# Table of maximum zone-centre phonon frequency without LO shift, volume per atom, net spin moment per atom and minimum optical phonon frequency for crystals that contain niobium

Here I have collected maximum zone-centre phonon frequency without LO shift, volume per atom, net spin moment per atom and minimum optical phonon frequency for 8 crystals that contain niobium. All values were calculated with PBEsol, using the unnamed code.

```
crystal	structure	max. phonon at Γ, no LO shift (cm⁻¹)	volume per atom (Å³)	net moment per atom (μB)	min. optical phonon at Γ (cm⁻¹)
Ba2NbFeO6	P4/mmm	601.4	13.023	0.39	97.3
NbRu2N3	I4/mmm	624.8	9.893	0.12	-225.6
Hf2NbVO8	I-4	754.5	10.591	0.17	-53.9
NbCrO4	Pmn2_1	683.4	11.570	0.50	44.8
HfNbV2N4	P4/mmm	654.7	9.898	0.12	-48.1
NbRuO4	Cmmm	688.1	11.033	0.00	-184.8
NbVO4	Pmn2_1	673.2	11.797	0.33	38.3
NbMnC	Pnc2	820.0	11.602	0.46	97.9
```

On the whole, the minimum optical phonon frequency rises with the net spin moment per atom: where the net spin moment per atom is larger, the minimum optical phonon frequency is mostly higher too. The tendency does not hold for NbRu2N3 and NbRuO4. Although NbRu2N3 has the larger net spin moment per atom, 0.12 μB compared with 0.00 μB, its minimum optical phonon frequency of −225.6 cm⁻¹ is lower than the −184.8 cm⁻¹ of NbRuO4. The largest net spin moment per atom in the table belongs to NbCrO4 (0.50 μB), the smallest to NbRuO4 (0.00 μB).

Any negative value among the phonon frequencies below marks an imaginary frequency. Such a frequency tells us that the structure would not stay in this form.